### Computed density, band gap and volume per atom in crystals that contain sodium

The values in this table were calculated, not taken from elsewhere: density, band gap and volume per atom for 11 crystals that contain sodium, from PBEsol runs in VASP. Measured band gaps are usually larger than those calculated with PBEsol.

\begin{tabular}{lrrrr}
\hline
crystal & structure & density (g/cm³) & band gap (eV) & volume per atom (Å³) \\
\hline
NaSnBi2 & P4/mmm & 8.3 & 0.00 & 28.14 \\
NaSn2 & I4/mmm & 5.4 & 0.00 & 26.94 \\
NaAg & CsCl type & 5.1 & 0.00 & 21.29 \\
NaAsTeSe & P3m1 & 3.8 & 0.58 & 33.02 \\
NaNbS3 & Amm2 & 3.2 & 0.00 & 22.08 \\
BaNa4N2 & I4\_1/amd & 2.8 & 0.00 & 21.59 \\
Na6ZnGe2 & C2/m & 2.6 & 0.00 & 24.66 \\
NaAlH2CO5 & Imma & 2.5 & 5.14 & 9.68 \\
Na3N & P6\_3/mmc & 2.1 & 0.00 & 16.12 \\
Na3LiS4 & P3m1 & 2.1 & 1.19 & 20.38 \\
NaBH4 & F-43m & 1.2 & 6.25 & 8.99 \\
\hline
\end{tabular}

NaAsTeSe had the largest volume per atom in the table (33.02 Å³), and NaBH4 had the smallest volume per atom (8.99 Å³). Crystals with a higher density mostly had a larger volume per atom as well. One exception was NaAg: its density was higher than that of Na6ZnGe2 (5.1 g/cm³ against 2.6 g/cm³), yet its volume per atom was smaller (21.29 Å³ against 24.66 Å³). The density in g/cm³ equals 1.6605 times the mean atomic mass (in u) divided by the volume per atom (in Å³).